The table below lists 13 sulfur vacancies with their gap between filled and empty levels and defect formation energy, all calculated with PBEsol in VASP.

| crystal | crystal structure | defect | gap between filled and empty levels (eV) | defect formation energy (eV) |
|---|---|---|---|---|
| ZrHfSO3 | Pmm2 | S vacancy, cell of 23 atoms | 0.65 | 4.2 |
| PtS | P4_2/mmc | S vacancy, −0.75% biaxial strain in the (001) plane, cell of 31 atoms | 0.52 | 3.7 |
| Zn2TeS | P3m1 | S vacancy, cell of 35 atoms | 0.42 | 3.4 |
| Ga6Te3SeS2 | – | S vacancy, sheet, cell of 35 atoms | 0.49 | 3.2 |
| W4SeS7 | – | S vacancy (site 1 of 3), sheet, cell of 35 atoms | 1.34 | 3.0 |
| WMo2S6 | – | S vacancy, sheet, cell of 35 atoms | 1.19 | 3.0 |
| Mo3Se2S4 | – | S vacancy (site 2 of 4), sheet, cell of 26 atoms | 1.04 | 2.9 |
| In2CS | P3m1 | S vacancy, cell of 35 atoms | 0.03 | 2.4 |
| LiGaS2 | Pmn2_1 | S vacancy (next to 1 Ga and 3 Li), cell of 31 atoms | 2.05 | 1.7 |
| KCSN | Pbcm | S vacancy, cell of 31 atoms | 4.01 | 1.4 |
| Ta4SeS3N4 | I4mm | S vacancy (next to 4 N, 2 S, 2 Se and 5 Ta), cell of 23 atoms | 0.00 | 1.3 |
| SbAsTe2S | – | S vacancy, sheet, cell of 34 atoms | 0.13 | 1.2 |
| Al2H2SO3 | – | S vacancy, sheet, cell of 31 atoms | 2.99 | 0.4 |

The defect formation energy does not follow the gap between filled and empty levels in any clear way across this table. The gap between filled and empty levels ranges from 0.00 eV for the S vacancy in Ta4SeS3N4 up to 4.01 eV for the S vacancy in KCSN.

The defect energies are for neutral defects, with atoms exchanged with the pure elements.